Crystals of space group P-1: formation energy, band gap, density and mean nearest-neighbour distance

For 10 crystals of space group P-1, the formation energy, band gap, density and mean nearest-neighbour distance below were calculated with r2SCAN using VASP.

| crystal | formation energy (eV/atom) | band gap (eV) | density (g/cm³) | mean nearest-neighbour distance (Å) |
|---|---|---|---|---|
| Mg6ZnCdS8 | -1.418 | 2.21 | 3.39 | 2.588 |
| ZrSi2GeO8 | -2.736 | 3.23 | 5.17 | 1.811 |
| TiSi2GeO8 | -2.712 | 2.21 | 4.78 | 1.792 |
| MgZn2CoF8 | -2.835 | 1.95 | 4.45 | 1.996 |
| HfSi2GeO8 | -2.788 | 3.50 | 6.52 | 1.810 |
| HfTiTa4Nb2C8 | -0.844 | 0.00 | 11.41 | 2.220 |
| La2C2BrN4Cl | -1.466 | 3.69 | 4.75 | 1.864 |
| Zn2NiCuS8 | -0.378 | 0.00 | 4.29 | 2.175 |
| Sc6Al3Ga2InN12 | -1.417 | 1.67 | 5.12 | 2.137 |
| WSnTe2Se2 | -0.176 | 0.00 | 6.75 | 2.644 |

Of these crystals, HfTiTa4Nb2C8 has the highest density, at 11.41 g/cm³, and Mg6ZnCdS8 the lowest density, at 3.39 g/cm³. The density and the band gap show no clear relation in this table. With almost equal density, 4.78 g/cm³ for TiSi2GeO8 and 4.75 g/cm³ for La2C2BrN4Cl, the two differ clearly in band gap: 2.21 eV against 3.69 eV.